This table holds calculated band gaps for 10 crystals that contain silicon. The calculations used TASK as implemented in VASP 6.6.1. All structures had been relaxed with r2SCAN prior to the calculations. Mean atomic mass: from the formula, not computed.

| crystal | structure | mean atomic mass (u) | band gap (eV) |
|---|---|---|---|
| SiO2 | C222_1 | 20.0 | 8.8 |
| CdSiSbAs | I2_12_12_1 | 84.3 | 1.0 |
| Si7Ge | Amm2 | 33.7 | 0.9 |
| Si7Sn | Amm2 | 39.4 | 0.6 |
| BaSi2 | P4_332 | 64.5 | 0.5 |
| Si5Ge6Pb | P3m1 | 65.3 | 0.0 |
| TaSiP | P4/nmm | 80.0 | 0.0 |
| Si7C | Amm2 | 26.1 | 0.0 |
| Co3IrSi4 | R3 | 60.2 | 0.0 |
| CoSi2 | fluorite | 38.4 | 0.0 |

In this set, the band gap is no guide to the mean atomic mass.